## Mean nearest-neighbour distance, density and formation energy of crystals that contain nitrogen

The table lists the mean nearest-neighbour distance, density and formation energy of 9 crystals that contain nitrogen, calculated with PBEsol in Quantum ESPRESSO. Mean atomic masses need no calculation of the kind above. They are read off the chemical formula.

| crystal | structure | mean nearest-neighbour distance (Å) | density (g/cm³) | mean atomic mass (u) | formation energy (eV/atom) |
|---|---|---|---|---|---|
| Al4P3N | P-43m | 2.12 | 2.570 | 26.86 | -0.64 |
| Al3AsPN | P3m1 | 2.15 | 3.167 | 33.47 | -0.49 |
| AlB2N3 | P3m1 | 1.61 | 3.404 | 15.10 | -1.08 |
| Al2InAs2N | I-4m2 | 2.25 | 4.851 | 55.44 | -0.35 |
| Ti2CN | C2/m | 2.12 | 5.277 | 30.44 | -1.48 |
| Mg2MoIN2 | P-6m2 | 2.32 | 5.418 | 49.91 | -0.42 |
| Zr4CN3 | R-3m | 2.28 | 7.226 | 52.37 | -1.73 |
| Hf5GeN8 | F-43m | 2.04 | 10.135 | 76.94 | -1.48 |
| TaN | WC type | 2.22 | 15.234 | 97.48 | -1.37 |

TaN has the highest density in the table, 15.234 g/cm³, and Al4P3N has the lowest density, 2.570 g/cm³. The mean atomic mass and the density tend to rise together: a higher mean atomic mass usually comes with a higher density. The tendency does not hold for Al2InAs2N and Mg2MoIN2. Although Al2InAs2N has a higher mean atomic mass (55.44 u against 49.91 u), its density of 4.851 g/cm³ is lower than the 5.418 g/cm³ of Mg2MoIN2. Al2InAs2N is less dense than Mg2MoIN2 even though its atoms are heavier. The reason is the room its atoms take up, with a volume per atom of 18.98 Å³ against 15.30 Å³. The 4 crystals that contain aluminium have a mean density of 3.498 g/cm³, the others a mean of 8.658 g/cm³.